### Calculated density and volume per atom for crystals that contain aluminium

The density and volume per atom shown for the following 17 crystals that contain aluminium were obtained by calculation, with PBE as the method and GPAW 26.7.0 as the code. The mean atomic mass is not a result of the calculations. It follows directly from the formula.

```
crystal,structure,density (g/cm³),mean atomic mass (u),volume per atom (Å³)
AlIn3As4,Cm,5.0,83.89,27.81
AlIn4Sb5,Imm2,5.2,109.51,34.78
La2AlCoO6,P4/mmm,6.9,45.97,11.13
La2Al2Au6SiSn,C2/m,10.9,138.37,21.06
AlFeBiAsO6,R3,6.0,46.27,12.78
CsAlBr4,Pnma,3.2,79.92,41.75
GaAlAs2,Pmc2_1,4.3,61.64,23.78
AlGaB2N4,Amm2,4.3,21.79,8.50
La12AlGaAs2,I4/mmm,6.7,119.59,29.73
VAl5,R-3c,3.3,30.98,15.42
Ti3V3Al2C4,P3m1,4.7,33.20,11.82
Al2InN3,I4/mmm,5.7,35.13,10.20
Al4Ni3Pt,Pm,7.6,59.89,13.08
Al8CuAg3,C222,4.9,50.25,17.18
Al6WMo,C2/m,6.0,55.21,15.26
AlRh,C2/m,7.7,64.95,14.09
CrAl5CuW,P4/mmm,6.3,54.29,14.26
```

At 41.75 Å³, the volume per atom of CsAlBr4 is the largest in the set. At the other end is AlGaB2N4, with 8.50 Å³. As a rule, the mean atomic mass is higher where the volume per atom is larger, though the trend is not strict. The trend does not hold for CsAlBr4 and La2Al2Au6SiSn. Although CsAlBr4 has a larger volume per atom (41.75 Å³ versus 21.06 Å³), its mean atomic mass is lower, at 79.92 u compared with 138.37 u. VAl5 and AlFeBiAsO6 also run against the tendency: VAl5 has the larger volume per atom (15.42 Å³ against 12.78 Å³), yet its mean atomic mass is lower (30.98 u against 46.27 u).